## Electron affinity, minimum direct gap and ionisation energy of films with (10-10) faces

The table below lists 9 films with (10-10) faces with their electron affinity, minimum direct gap and ionisation energy, all calculated with r2SCAN in the unnamed plane-wave code. Before these calculations, the structures had been relaxed with PBEsol.

```
crystal,crystal structure,film,electron affinity (eV),minimum direct gap (eV),ionisation energy (eV)
Sn3Te2Se(10-10),P-3m1,7.6 Å,4.4,0.721,4.98
Sn3Te2S(10-10),P-3m1,7.5 Å,4.4,0.774,5.06
AlGa3In2N6(10-10),P31m,4.9 Å,4.2,1.085,5.30
CdTe(10-10),P3_121,17.0 Å,3.9,1.137,5.03
CdSe(10-10),wurtzite,14.9 Å,4.5,1.484,5.94
WTeO6(10-10),R-3,4.4 Å,7.6,1.513,9.11
GaN(10-10),wurtzite,5.5 Å,3.7,2.322,5.96
MgO(10-10),–,"12 Å, Mg at the surface",1.8,3.725,5.48
Cs5RbCl6(10-10),P-3m1,12.6 Å,1.6,4.088,5.63
```

There is a tendency for the minimum direct gap to be larger where the ionisation energy is higher. The trend breaks for WTeO6(10-10) and Cs5RbCl6(10-10). Although WTeO6(10-10) has the higher ionisation energy of the two (9.11 eV and 5.63 eV), its minimum direct gap is smaller, at 1.513 eV against 4.088 eV.

The minimum direct gap ranges from 0.721 eV for Sn3Te2Se(10-10) up to 4.088 eV for Cs5RbCl6(10-10). Split the table into the 4 crystals that contain tellurium and the others: the mean minimum direct gap is 1.036 eV for the first group and 2.541 eV for the second.